**Computed formation energy, density and volume per atom of crystals that contain antimony**

The following table reports calculated values of the formation energy, density and volume per atom for 14 crystals that contain antimony, obtained at the PBE+D3(BJ) level in VASP. The mean atomic mass requires no calculation, since it is fixed by the formula of each crystal.

| crystal | structure | formation energy (eV/atom) | density (g/cm³) | mean atomic mass (u) | volume per atom (Å³) |
|---|---|---|---|---|---|
| LiSbBr2F2 | Pmn2_1 | −1.8015 | 4.552 | 54.42 | 19.9 |
| SbI3Cl8 | P-1 | −0.6303 | 3.426 | 65.51 | 31.8 |
| Sb2S2IBr | Pmn2_1 | −0.5803 | 5.189 | 85.74 | 27.4 |
| Bi2SbS3 | P3m1 | −0.3508 | 6.768 | 105.98 | 26.0 |
| GaAgSb2Se5 | P3m1 | −0.2782 | 6.467 | 90.66 | 23.3 |
| BiSb2Se3 | P3m1 | −0.2756 | 6.907 | 114.90 | 27.6 |
| BiSb5Te6Se3 | Cm | −0.2102 | 6.705 | 121.35 | 30.1 |
| Zn2SbBr | P3m1 | −0.2051 | 4.796 | 83.11 | 28.8 |
| VSbAs2Br2 | P-6m2 | −0.1937 | 5.481 | 80.39 | 24.4 |
| Sb6Te6Se2S | Cm | −0.1639 | 6.376 | 112.41 | 29.3 |
| InSb3Te6 | Pm | −0.1558 | 6.641 | 124.57 | 31.1 |
| Sb6Te8Se | Cm | −0.1364 | 6.551 | 122.02 | 30.9 |
| GaB5Sb3N3 | C2 | 0.2003 | 4.029 | 44.26 | 18.2 |
| BSbP2 | P3m1 | 0.2285 | 4.864 | 48.63 | 16.6 |

Taken together, the entries show the volume per atom growing with the mean atomic mass in most cases, so that a higher mean atomic mass mostly goes with a larger volume per atom. A counterexample is provided by BiSb2Se3, whose mean atomic mass is higher than that of SbI3Cl8 (114.90 u against 65.51 u) while its volume per atom is smaller (27.6 Å³ against 31.8 Å³).

Likewise, Bi2SbS3 has a higher mean atomic mass than Zn2SbBr, with 105.98 u against 83.11 u, but its volume per atom of 26.0 Å³ is nonetheless smaller than that of Zn2SbBr, which is 28.8 Å³. The volume per atom spans the range from 16.6 Å³ for BSbP2 to 31.8 Å³ for SbI3Cl8.